**Mean nearest-neighbour distance and formation energy for a set of crystals that contain manganese**

We calculate the mean nearest-neighbour distance and formation energy of 19 crystals that contain manganese. We use PBEsol and run the calculations in GPAW. The table below shows the results. The mean atomic mass is not a calculated result. It follows from the formula alone.

```
crystal         structure  mean atomic mass (u)  mean nearest-neighbour distance (Å)  formation energy (eV/atom)
MgMnBi       half-Heusler                 96.07                                 2.81                      0.2199
LaMnGa2            P4/mmm                 83.32                                 2.79                     -0.2337
MnCrTe2             P-3m1                 90.53                                 2.76                      0.0199
KMnAuS2             I-4m2                 71.03                                 2.70                     -0.5175
MnAlPb             P4/nmm                 96.37                                 2.65                      0.1329
Mn2Pt2SnSb            R3m                123.42                                 2.64                     -0.2672
ScMn4Al8           I4/mmm                 36.97                                 2.54                     -0.3488
MnFeNi5Pd          P4/mmm                 63.83                                 2.50                     -0.0635
MnCdPI                 Cm                 81.31                                 2.49                     -0.0774
Mn2Cd4Se3S3          P3m1                 74.38                                 2.49                     -0.4782
MnFe2Ge           Heusler                 59.81                                 2.44                     -0.1620
MnGa3Co3Pb             R3                 81.01                                 2.44                     -0.0044
MnFe3               P-6m2                 55.62                                 2.40                     -0.0372
MnGe                P2_13                 63.78                                 2.39                     -0.1805
Rb2MnF4            I4/mmm                 43.12                                 2.29                     -2.5434
MnS2                 Pnma                 39.69                                 2.25                     -0.5742
Mn3ZnC              Pm-3m                 48.44                                 2.05                     -0.0106
TiMnO3                R3c                 30.16                                 1.92                     -2.3504
VMnC                I-4m2                 39.30                                 1.91                     -0.1917
```

The table shows a trend. The mean nearest-neighbour distance is usually larger in crystals whose mean atomic mass is higher. An exception is MnGe against ScMn4Al8. Its mean atomic mass is higher (63.78 u against 36.97 u), yet its mean nearest-neighbour distance is smaller (2.39 Å against 2.54 Å). We see the same break with Mn2Pt2SnSb and LaMnGa2. For Mn2Pt2SnSb, the mean atomic mass is 123.42 u and the mean nearest-neighbour distance is 2.64 Å. For LaMnGa2, the mean atomic mass is 83.32 u and the mean nearest-neighbour distance is 2.79 Å. So Mn2Pt2SnSb has the higher mean atomic mass, yet its mean nearest-neighbour distance is smaller. MgMnBi has the largest mean nearest-neighbour distance in the table, at 2.81 Å. VMnC has the smallest, at 1.91 Å.